## Crystals that contain carbon with their calculated density, formation energy and mean nearest-neighbour distance

Listed are 15 crystals that contain carbon and their density, formation energy and mean nearest-neighbour distance. The calculations used rVV10 and were carried out in VASP.

<table>
<tr><th>crystal</th><th>density (g/cm³)</th><th>formation energy (eV/atom)</th><th>mean nearest-neighbour distance (Å)</th></tr>
<tr><td>GePb5C4 (P3m1)</td><td>8.614</td><td>1.27</td><td>2.3932</td></tr>
<tr><td>As2TeH4C (P2_1/c)</td><td>3.228</td><td>0.51</td><td>1.6282</td></tr>
<tr><td>Ge2Te5SeC (P3m1)</td><td>5.949</td><td>0.46</td><td>2.7998</td></tr>
<tr><td>Mg3BeC8 (Immm)</td><td>2.028</td><td>0.39</td><td>1.5274</td></tr>
<tr><td>HfSi3Ge2C2 (P3m1)</td><td>5.756</td><td>0.18</td><td>2.1329</td></tr>
<tr><td>NaHgB2C2 (P-3m1)</td><td>6.302</td><td>0.16</td><td>1.9903</td></tr>
<tr><td>TaSi4Ge2C3 (P3m1)</td><td>5.351</td><td>0.13</td><td>2.1034</td></tr>
<tr><td>AlBCS (P3m1)</td><td>2.775</td><td>0.11</td><td>1.9944</td></tr>
<tr><td>Ta2Si4C5 (R-3m)</td><td>6.952</td><td>0.02</td><td>1.9724</td></tr>
<tr><td>PH2SeC8F3 (P-1)</td><td>2.343</td><td>-0.30</td><td>1.3661</td></tr>
<tr><td>PbH22C16Br6N2F2 (P-1)</td><td>2.668</td><td>-0.35</td><td>1.3430</td></tr>
<tr><td>PH2C8OF3 (P-1)</td><td>1.934</td><td>-0.43</td><td>1.3241</td></tr>
<tr><td>TaNbC (P3m1)</td><td>10.985</td><td>-0.52</td><td>2.2156</td></tr>
<tr><td>Ti4AlPbC2 (P-6m2)</td><td>6.194</td><td>-0.60</td><td>2.3506</td></tr>
<tr><td>Ti2CS2 (I4/mmm)</td><td>3.190</td><td>-0.82</td><td>2.2535</td></tr>
</table>

GePb5C4 has the highest formation energy in the table, 1.27 eV/atom. The lowest formation energy belongs to Ti2CS2, at -0.82 eV/atom. Sorted by formation energy, the crystals show no orderly pattern in their densities. The mean formation energy is 0.51 eV/atom for the 4 crystals that contain germanium and -0.17 eV/atom for all others.